Computed values: density of states near the Fermi level and work function of films with (001) faces

This table holds calculated density of states near the Fermi level and work function for 10 films with (001) faces. The method was PBE, run in Quantum ESPRESSO.

\begin{tabular}{lrrrr}
\hline
crystal & crystal structure & film & DOS within 0.2 eV of the Fermi level (states/eV per atom) & work function (eV) \\
\hline
Ni3Pd2(001) & C2/m & 10.9 Å & 1.6 & 4.84 \\
MnB(001) & Pnma & 8.2 Å & 0.7 & 4.82 \\
WGe2(001) & I4/mmm & 16.6 Å & 0.7 & 4.51 \\
Al2Ni(001) & Immm & 8.0 Å & 0.6 & 4.12 \\
Ta2VC3(001) & Immm & 18.6 Å & 0.5 & 3.98 \\
Co2PtIrSi4(001) & – & 9 Å, Pt at the surface & 0.4 & 4.78 \\
HfTiN2(001) & Pmmn & 10.5 Å & 0.4 & 3.79 \\
NaHg(001) & Cmcm & 8.0 Å & 0.4 & 2.95 \\
MnO(001) & rock salt & 8.9 Å & 0.3 & 3.11 \\
YBi(001) & rock salt & 12.7 Å & 0.1 & 3.99 \\
\hline
\end{tabular}

In most pairs of crystals, the one with the higher density of states near the Fermi level also has the larger work function. Check NaHg(001) and YBi(001) for yourself. NaHg(001) has the higher density of states near the Fermi level (0.4 states/eV per atom, against 0.1 states/eV per atom for YBi(001)), yet its work function (2.95 eV) is smaller than that of YBi(001) (3.99 eV). In density of states near the Fermi level, Ni3Pd2(001) leads the table with 1.6 states/eV per atom. YBi(001) comes last with 0.1 states/eV per atom.